### Calculated effective electron mass, formation energy and minimum direct gap for crystals of space group Imm2

For 12 crystals of space group Imm2, effective electron mass, formation energy and minimum direct gap were calculated with PBE, using GPAW 26.7.0. The table gives the results. Unlike the other columns, the mean atomic mass needs no calculation. The formula fixes it.

```json
[
  {"crystal": "KLaZr2O6", "electron mass (mₑ)": 1.1, "formation energy (eV/atom)": -3.191, "minimum direct gap (eV)": 3.704, "mean atomic mass (u)": 45.64},
  {"crystal": "LaLuAl2O6", "electron mass (mₑ)": 0.9, "formation energy (eV/atom)": -3.201, "minimum direct gap (eV)": 4.452, "mean atomic mass (u)": 46.38},
  {"crystal": "BaCaHf2O6", "electron mass (mₑ)": 0.8, "formation energy (eV/atom)": -3.280, "minimum direct gap (eV)": 4.098, "mean atomic mass (u)": 63.04},
  {"crystal": "ZrTi2SnO8", "electron mass (mₑ)": 0.8, "formation energy (eV/atom)": -2.729, "minimum direct gap (eV)": 1.823, "mean atomic mass (u)": 36.14},
  {"crystal": "Cd4PbSe5", "electron mass (mₑ)": 0.7, "formation energy (eV/atom)": -0.566, "minimum direct gap (eV)": 1.364, "mean atomic mass (u)": 105.17},
  {"crystal": "ScPb2SbO6", "electron mass (mₑ)": 0.4, "formation energy (eV/atom)": -1.839, "minimum direct gap (eV)": 2.922, "mean atomic mass (u)": 67.71},
  {"crystal": "B3PN2", "electron mass (mₑ)": 0.3, "formation energy (eV/atom)": -0.483, "minimum direct gap (eV)": 0.709, "mean atomic mass (u)": 15.24},
  {"crystal": "Cs2SnI4Br2", "electron mass (mₑ)": 0.3, "formation energy (eV/atom)": -1.166, "minimum direct gap (eV)": 0.512, "mean atomic mass (u)": 116.88},
  {"crystal": "Si4GeSn", "electron mass (mₑ)": 0.3, "formation energy (eV/atom)": 0.100, "minimum direct gap (eV)": 0.329, "mean atomic mass (u)": 50.61},
  {"crystal": "Mg3Se2S", "electron mass (mₑ)": 0.2, "formation energy (eV/atom)": -1.312, "minimum direct gap (eV)": 2.683, "mean atomic mass (u)": 43.82},
  {"crystal": "Al4GaAs5", "electron mass (mₑ)": 0.1, "formation energy (eV/atom)": -0.457, "minimum direct gap (eV)": 1.382, "mean atomic mass (u)": 55.23},
  {"crystal": "Zn4HgTe5", "electron mass (mₑ)": 0.1, "formation energy (eV/atom)": -0.406, "minimum direct gap (eV)": 0.592, "mean atomic mass (u)": 110.01}
]
```

LaLuAl2O6 has the largest minimum direct gap in the table, 4.452 eV. Si4GeSn has the smallest, 0.329 eV. Mostly, the formation energy is lower in crystals whose minimum direct gap is larger. The tendency does not always hold. For Al4GaAs5, the minimum direct gap is larger than for Cs2SnI4Br2 (1.382 eV against 0.512 eV), and still its formation energy is higher (-0.457 eV/atom against -1.166 eV/atom). Split the table into the 5 crystals that contain oxygen and the rest. The mean minimum direct gap is 3.400 eV in the first group and 1.082 eV in the second.